**Table of density of states near the Fermi level and Fermi velocity for crystals of three elements**

This entry records density of states near the Fermi level and Fermi velocity of 17 crystals of three elements. The values were calculated with RPBE, using PySCF 2.15.1. The crystal structures had been relaxed with PBEsol beforehand.

```
crystal     structure  DOS within 0.2 eV of the Fermi level (states/eV per atom)  mean Fermi velocity (×10⁵ m/s)
TaW2Mo           P2/m                                                       0.38                            7.62
RuMoN2         P4/mmm                                                       0.88                            3.23
CuAgN           P-6m2                                                       0.40                            5.29
TaWC2          P4/mmm                                                       0.40                            8.45
Li2AgSn         F-43m                                                       0.25                           10.50
PtRhIr2        P4/mmm                                                       1.19                            4.29
In2PN          P4/mmm                                                       0.40                            4.91
InAuSb2          P3m1                                                       0.52                            6.53
TiMoN2         P4/mmm                                                       0.57                            5.42
DyNiSb   half-Heusler                                                       4.56                            0.28
GaMoAs           I4mm                                                       0.22                            3.58
TaNbMo2          Cmm2                                                       0.64                            6.14
CoIrSi2        P4/mmm                                                       0.69                            3.49
VMoN2          P4/mmm                                                       0.76                            3.79
ZrMoN2         P4/mmm                                                       0.64                            4.98
TaWMo2           Cmm2                                                       0.43                            7.09
AlAgAu            R3m                                                       0.25                           10.76
```

In density of states near the Fermi level, the table spanned 0.22 states/eV per atom (GaMoAs) to 4.56 states/eV per atom (DyNiSb). In most pairs of crystals, the one with the higher density of states near the Fermi level had the lower Fermi velocity. InAuSb2 and GaMoAs did not fit the tendency. InAuSb2 had the higher density of states near the Fermi level, 0.52 states/eV per atom against 0.22 states/eV per atom, and still the higher Fermi velocity, 6.53 ×10⁵ m/s against 3.58 ×10⁵ m/s. The tendency also failed for TaNbMo2 compared with In2PN: the density of states near the Fermi level was 0.64 states/eV per atom for TaNbMo2 and 0.40 states/eV per atom for In2PN, so TaNbMo2 had the higher density of states near the Fermi level, but the Fermi velocity of TaNbMo2 (6.14 ×10⁵ m/s) was higher than that of In2PN (4.91 ×10⁵ m/s).